**Table of crystals of four elements with computed mean nearest-neighbour distance, shear modulus, density and Poisson's ratio**

Here we have 8 crystals of four elements. Their mean nearest-neighbour distance, shear modulus, density and Poisson's ratio were computed with MACE-MPA-0, using MACE.

| crystal | structure | mean nearest-neighbour distance (Å) | shear modulus (GPa) | density (g/cm³) | Poisson's ratio |
|---|---|---|---|---|---|
| CsRb5Br2O2 | I4/mmm | 3.023 | 10.9 | 3.54 | 0.2591 |
| ZrHfV2S8 | P1 | 2.442 | 31.0 | 4.80 | 0.3432 |
| LaTiSO2 | P4/mmm | 2.235 | 53.1 | 5.50 | 0.3419 |
| CoNi5Pd2Si8 | Pm | 2.300 | 69.6 | 6.46 | 0.3103 |
| SrSn2PbO6 | Pmm2 | 2.172 | 71.7 | 7.39 | 0.2494 |
| ZrHf2VO8 | C2/m | 2.134 | 89.8 | 8.15 | 0.3344 |
| MnFeCoNi2 | Pm | 2.483 | 82.1 | 8.35 | 0.2653 |
| ZrHf2SnO8 | C2/m | 2.198 | 96.4 | 8.65 | 0.3231 |

The highest shear modulus in the table belongs to ZrHf2SnO8 (96.4 GPa), the lowest to CsRb5Br2O2 (10.9 GPa). The density and the shear modulus tend to go up together: where the density is higher, the shear modulus is mostly higher as well. Look at MnFeCoNi2 and ZrHf2VO8 to see that the rule is not strict: MnFeCoNi2 has a higher density (8.35 g/cm³ against 8.15 g/cm³), but a lower shear modulus (82.1 GPa against 89.8 GPa).